Calculated defect formation energy and outward shift of the neighbours of aluminium vacancies

The following table summarises the defect formation energy and outward shift of the neighbours of 9 aluminium vacancies, each calculated with r2SCAN as implemented in the unnamed code.

| crystal | crystal structure | defect | defect formation energy (eV) | mean outward shift of neighbours (Å) |
|---|---|---|---|---|
| AlGaCu2Se4 | I-4 | Al vacancy, cell of 39 atoms | 3.42 | -0.11 |
| AlGa | Pm | Al vacancy (next to 8 Al and 4 Ga), cell of 31 atoms | 0.45 | -0.06 |
| Al4CdP4Se | R3m | Al vacancy (site 4 of 4), cell of 39 atoms | 5.34 | 0.18 |
| Ti4Al2WC3 | R3m | Al vacancy (next to 6 Al and 6 Ti), cell of 39 atoms | 3.19 | 0.00 |
| TiNbAl2Ru4 | R-3m | Al vacancy, cell of 31 atoms | 5.47 | 0.01 |
| AlGa3O6 | R3 | Al vacancy, cell of 39 atoms | 12.99 | 0.19 |
| ScAlO3 | R3c | Al vacancy, cell of 39 atoms | 12.91 | 0.19 |
| Al3NiCu2 | P2/m | Al vacancy (next to 4 Cu and 4 Ni), cell of 23 atoms | 1.66 | -0.04 |
| ThAl4C4 | I4/m | Al vacancy, cell of 26 atoms | 6.25 | 0.11 |

Looking down the table, one sees that the outward shift of the neighbours mostly follows the defect formation energy: crystals with a higher defect formation energy usually have a larger outward shift of the neighbours. The trend does not hold for the Al vacancy in AlGaCu2Se4 and the Al vacancy in Al3NiCu2. Although the Al vacancy in AlGaCu2Se4 has the higher defect formation energy of the two (3.42 eV against 1.66 eV), its outward shift of the neighbours is smaller than that of the Al vacancy in Al3NiCu2 (-0.11 Å against -0.04 Å). The energies listed are for neutral defects, where atoms are exchanged with the pure elements.